For 7 films with (100) faces, the table gives the surface energy, work function and net spin moment per atom. These are calculated values, obtained with PBE in Quantum ESPRESSO 7.5.

| crystal | crystal structure | film | surface energy (J/m²) | work function (eV) | net moment per atom (μB) |
|---|---|---|---|---|---|
| Fe2CoNi(100) | I4/mmm | 3.6 Å | 2.341 | 4.6 | 2.1 |
| VCoCu(100) | I4mm | 6.0 Å | 2.477 | 4.3 | 0.4 |
| TiVO4(100) | I-4m2 | 5.6 Å | 0.484 | 4.7 | 0.1 |
| NiPd(100) | Pmmn | 5.4 Å | 1.794 | 4.7 | 0.6 |
| FeNi3(100) | Pmmn | 8.1 Å | 2.010 | 5.0 | 1.2 |
| VMnP(100) | P4/nmm | 3.5 Å | 2.184 | 4.4 | 1.0 |
| FeCoSi2(100) | P2_1 | 4.4 Å | 2.107 | 4.5 | 0.5 |

As a rule of thumb, a higher surface energy goes with a smaller work function in this table, with some exceptions. One exception: FeNi3(100) has a higher surface energy than TiVO4(100) (2.010 J/m² against 0.484 J/m²), while its work function is larger (5.0 eV against 4.7 eV). Averaged over the 3 crystals that contain cobalt, the surface energy is 2.308 J/m², compared with 1.618 J/m² for the remaining crystals.